This table holds 6 sheets that contain indium. Each row gives the minimum direct gap and ionisation energy, calculated with HSEsol in VASP. We take the structures as relaxed with PBE+D3(BJ).

| crystal | form | minimum direct gap (eV) | ionisation energy (eV) |
|---|---|---|---|
| InSe | 3 layers | 1.48 | 5.96 |
| ScInS3 | single layer | 1.66 | 7.12 |
| In2S3 | turned 180°, S over S | 1.75 | 7.49 |
| In2SeS | 2 layers | 2.03 | 6.34 |
| GaInS2 | 2 layers | 2.43 | 6.79 |
| InS | single layer | 2.84 | 7.02 |

The ionisation energy neither rises nor falls in any clear way with the minimum direct gap here. The ionisation energy of In2S3 is 7.49 eV. This is the highest value here. The lowest value belongs to InSe, at 5.96 eV.